For 10 point defects in crystals that contain gallium, we calculated the defect formation energy and maximum gap near the Fermi level with PBE, using VASP. The results are collected in the table that follows.

| crystal | crystal structure | defect | defect formation energy (eV) | max. gap near the Fermi level (eV) |
|---|---|---|---|---|
| AlGa4As5 | Cm | Ga vacancy (site 1 of 4), cell of 29 atoms | 3.409 | 0.47 |
| AlGaInN3 | Cm | N vacancy (next to 1 Ga and 3 In), cell of 35 atoms | 1.428 | 1.38 |
| Al3Ga2InN6 | Cm | In-on-Al antisite (site 3 of 3), cell of 36 atoms | 3.355 | 1.82 |
| Ga3As2P | P3m1 | P-on-As antisite (site 1 of 2), −0.75% biaxial strain in the (0001) plane, cell of 24 atoms | -0.171 | 0.62 |
| Ga3InO6 | R3 | In vacancy, cell of 39 atoms | 7.666 | 1.65 |
| La3Al2GaO9 | P-3m1 | La vacancy (site 1 of 2), cell of 44 atoms | 11.383 | 3.97 |
| AlGaH6 | Imma | H vacancy (next to 1 Al and 1 Ga), cell of 31 atoms | 0.782 | 0.90 |
| AlGa2As2P | Imm2 | P-on-Ga antisite, cell of 30 atoms | 2.439 | 0.52 |
| Ga7Te10 | R32 | Te vacancy (site 5 of 5), cell of 33 atoms | 1.647 | 0.74 |
| Ga2SeS | – | Se-on-S antisite, sheet, cell of 36 atoms | 0.059 | 2.03 |

No crystal here exceeds the La vacancy in La3Al2GaO9 in maximum gap near the Fermi level, which reaches 3.97 eV, and none falls below the Ga vacancy in AlGa4As5, at 0.47 eV. Among these crystals, no consistent link between the maximum gap near the Fermi level and the defect formation energy stands out. On average, the maximum gap near the Fermi level is 0.54 eV for the 3 crystals that contain arsenic and 1.78 eV for the remaining ones. These defects carry no charge, and their energies are calculated for atoms exchanged with the pure elements.